Calculated transverse speed of sound, volume per atom, longitudinal speed of sound and bulk modulus of crystals of three elements

For 11 crystals of three elements, we calculated the transverse speed of sound, volume per atom, longitudinal speed of sound and bulk modulus with SevenNet-0, using SevenNet 0.13.0, and collect the results in the following table.

| crystal | structure | transverse speed of sound (km/s) | volume per atom (Å³) | longitudinal speed of sound (km/s) | bulk modulus (GPa) |
|---|---|---|---|---|---|
| Si5SnC6 | C2 | 5.24 | 11.380 | 9.31 | 202.0 |
| ZrHf3N4 | Cmmm | 2.80 | 11.846 | 5.78 | 274.8 |
| B6Sb5As | P3m1 | 2.74 | 17.629 | 5.50 | 118.9 |
| Fe2Ni5Pd | Pmmm | 2.40 | 11.615 | 5.08 | 165.5 |
| Zn4CdO5 | R3m | 2.32 | 13.255 | 5.31 | 119.8 |
| YBiO3 | P3m1 | 2.08 | 14.861 | 4.46 | 108.8 |
| LiGa2Co | Heusler | 1.65 | 12.735 | 4.40 | 105.3 |
| In2SbAs | P-4m2 | 1.56 | 32.983 | 3.28 | 40.4 |
| In4Bi3As | P-43m | 1.24 | 37.625 | 2.69 | 33.4 |
| CoAuSn8 | C222 | 1.07 | 24.603 | 2.80 | 51.7 |
| Hg5Te3Se2 | Cm | 1.04 | 34.524 | 2.49 | 35.3 |

Looking down the table, one sees that the bulk modulus mostly runs opposite to the volume per atom: crystals with a larger volume per atom usually have a lower bulk modulus. A comparison of B6Sb5As with LiGa2Co runs against this tendency: B6Sb5As has a larger volume per atom (17.629 Å³ against 12.735 Å³), and yet its bulk modulus, 118.9 GPa, is higher than the 105.3 GPa of LiGa2Co. For the 3 crystals that contain arsenic, the mean volume per atom comes to 29.412 Å³. The other crystals give a mean of 16.852 Å³.